The elastic constant C11, elastic constant C44 and Poisson's ratio of crystals of space group I-42d

In this table you will find 10 crystals of space group I-42d. I computed their elastic constant C11, elastic constant C44 and Poisson's ratio with PET-OMat-S, running UPET 0.3.1.

```
crystal,C11 (GPa),C44 (GPa),Poisson's ratio
ZnGeP2,120.1,63.52,0.2240
MgGeP2,100.4,45.63,0.2757
ZnGeSb2,59.2,27.26,0.2911
Ga2SnTe,52.0,24.19,0.2707
CdSnSb2,45.9,18.62,0.3537
Sc2GeTe,44.9,4.91,0.4455
LiInSe2,40.6,19.70,0.3103
Lu2GeTe,39.2,3.32,0.4566
LiYS2,33.2,12.62,0.3961
GeSe2,27.4,14.09,0.2062
```

The Poisson's ratio ranges from 0.2062 for GeSe2 up to 0.4566 for Lu2GeTe. As a rough rule, the higher the elastic constant C44, the lower the Poisson's ratio, with some exceptions. Not every pair fits. For ZnGeSb2 and GeSe2 the elastic constant C44 is 27.26 GPa and 14.09 GPa, the Poisson's ratio 0.2911 and 0.2062, so ZnGeSb2 has the higher Poisson's ratio in spite of its higher elastic constant C44. The 3 crystals that contain tellurium have a mean Poisson's ratio of 0.3909, the others one of 0.2939.